Calculated density and effective electron mass of crystals of space group C222_1

Here we summarize r2SCAN calculations in the unnamed plane-wave code of the density and effective electron mass for 13 crystals of space group C222_1. The mean atomic mass is included for reference and follows from the formula, not from any calculation.

```
crystal      density (g/cm³)  mean atomic mass (u)  electron mass (mₑ)
NaLiIn2Se4             4.024                    72               0.269
SnSiO4                 3.623                    35               0.537
Mg2CdHg2Te5            5.736                   120               0.100
SiCO4                  2.865                    17               0.545
SiSe2                  3.583                    62               1.219
AlGa2AsN2              5.221                    45               0.149
NaLiAl2O4              2.669                    18               0.467
SiO2                   2.234                    20               0.551
AlGa2Sb2As             5.008                    81               0.061
SnO2                   3.663                    50               0.459
NaLiGa2Se4             3.896                    61               0.294
AlGaInAs3              4.910                    73               0.070
SiS2                   2.125                    31               0.958
```

The effective electron mass is largest for SiSe2, with 1.219 mₑ, and smallest for AlGa2Sb2As, with 0.061 mₑ. The density and the effective electron mass tend to move in opposite directions, so a higher density usually comes with a smaller effective electron mass. Compare Mg2CdHg2Te5 and AlGa2Sb2As. The density is higher for Mg2CdHg2Te5 (5.736 g/cm³ against 5.008 g/cm³), but the effective electron mass of Mg2CdHg2Te5 is larger (0.100 mₑ against 0.061 mₑ), contrary to the trend. SiSe2 and NaLiAl2O4 also go against the tendency. The density of SiSe2 is higher (3.583 g/cm³ against 2.669 g/cm³), but its effective electron mass (1.219 mₑ) is larger than that of NaLiAl2O4 (0.467 mₑ). With almost equal density (3.623 g/cm³ for SnSiO4, 3.583 g/cm³ for SiSe2), these two still differ clearly in effective electron mass: 0.537 mₑ against 1.219 mₑ.

Whether all of these crystals can actually be made is not something these calculations tell us. Some exist only on paper.